For 8 crystals with the half-Heusler structure, the band gap, Fermi velocity, lattice parameter a and formation energy were calculated with LDA using GPAW and are given below.

| crystal | band gap (eV) | mean Fermi velocity (×10⁵ m/s) | a (Å) | formation energy (eV/atom) |
|---|---|---|---|---|
| InAuGe | 0.0 | 9.25 | 6.33 | 0.07 |
| PtSiGe | 0.0 | 8.75 | 5.83 | -0.04 |
| MgNiBi | 0.0 | 7.12 | 6.10 | -0.27 |
| LuZnSn | 0.0 | 6.63 | 6.33 | -0.37 |
| CoPtSi | 0.0 | 5.72 | 5.42 | -0.57 |
| IrMoSi | 0.0 | 3.99 | 5.76 | -0.28 |
| NiIrSi | 0.0 | 3.77 | 5.45 | -0.01 |
| NbNiSi | 0.0 | 3.23 | 5.57 | -0.45 |

A higher Fermi velocity mostly goes with a larger lattice parameter a. PtSiGe departs from this trend: its Fermi velocity of 8.75 ×10⁵ m/s exceeds the 6.63 ×10⁵ m/s of LuZnSn, yet its lattice parameter a of 5.83 Å is smaller than the 6.33 Å of LuZnSn. Crystals that contain silicon, 5 in number, average 5.61 Å in lattice parameter a, while the rest average 6.25 Å.

LDA tends to underestimate band gaps relative to experiment.